# Table of formation energy, volume per atom and minimum direct gap for crystals that contain silicon

Here we look at 9 crystals that contain silicon. The table shows their formation energy, volume per atom and minimum direct gap. We calculated these values with PBEsol, using VASP.

```
crystal	structure	formation energy (eV/atom)	volume per atom (Å³)	minimum direct gap (eV)
MgZnSi2O6	R3	-2.58	8.94	4.7
SiGe5N8	F-43m	-0.28	9.67	1.9
Li4Cd2SiGeO8	Pm	-2.05	11.34	2.9
Mg2SiSnN4	I-4	-0.86	12.20	2.4
Ca2SiO4	P6_3mc	-2.94	13.71	3.2
Si3Ge	Imm2	0.02	20.63	0.5
Si7Ge3	I-4m2	0.01	20.80	0.3
Si5Sn	C2/m	0.07	22.14	0.3
KSiAsO	R3m	-0.53	31.55	0.5
```

Now split the table into two groups. 4 crystals contain oxygen. Their mean minimum direct gap is 2.8 eV. The remaining crystals have a mean minimum direct gap of 1.1 eV. The formation energy and the minimum direct gap tend to move in opposite directions. Where the formation energy is higher, the minimum direct gap is usually smaller. A few crystals may not follow this. The trend has exceptions, and MgZnSi2O6 and Ca2SiO4 are one example. MgZnSi2O6 has a higher formation energy than Ca2SiO4 (-2.58 eV/atom versus -2.94 eV/atom). Still, the minimum direct gap of MgZnSi2O6 is larger (4.7 eV versus 3.2 eV).